Calculated density, Debye temperature, shear modulus and mean nearest-neighbour distance for crystals that contain copper

Below are the density, Debye temperature, shear modulus and mean nearest-neighbour distance of 16 crystals that contain copper. All values were calculated with MACE-MPA-0+D3(BJ) using MACE 0.3.16.

```
crystal,structure,density (g/cm³),elastic Debye temperature (K),shear modulus (GPa),mean nearest-neighbour distance (Å)
Cu3AgO2,R-3m,6.571,129.26,5,1.89
Cu2HgSiTe4,I-42m,6.480,187.88,19,2.59
LiCu7O4,P2/m,5.639,187.96,9,1.83
CuAgSe,Cmcm,7.183,188.17,16,2.45
CuSiBiS,R3m,6.143,218.39,21,2.31
LiCuAg6O4,C2,7.684,225.81,20,2.06
In2CuAuO4,C2/m,7.883,281.60,33,2.01
Y4Cu4Se3SO4,I4mm,6.204,311.43,34,2.33
VCu3SeS3,R3m,4.487,321.12,30,2.26
La2YCu3O6,C2/m,5.271,323.09,33,1.95
CuSiAsS,R3m,4.433,337.74,32,2.21
Y2ScCu2AgO6,C2,5.106,347.08,33,1.98
AlIn2Cu3O6,C2/m,5.944,391.79,44,1.91
AlInCu2O4,P-3m1,5.784,396.94,42,1.91
TaCuO3,R-3c,8.685,424.14,70,2.01
AlGaCu2O4,Pnnm,5.627,507.62,63,1.88
```

TaCuO3 comes out on top for shear modulus with 70 GPa, while Cu3AgO2 sits at the bottom with 5 GPa. Where the Debye temperature is higher, the shear modulus is usually higher too. Compare CuSiAsS with Y4Cu4Se3SO4. The Debye temperature is higher for CuSiAsS (337.74 K against 311.43 K), but the shear modulus of CuSiAsS is lower (32 GPa against 34 GPa).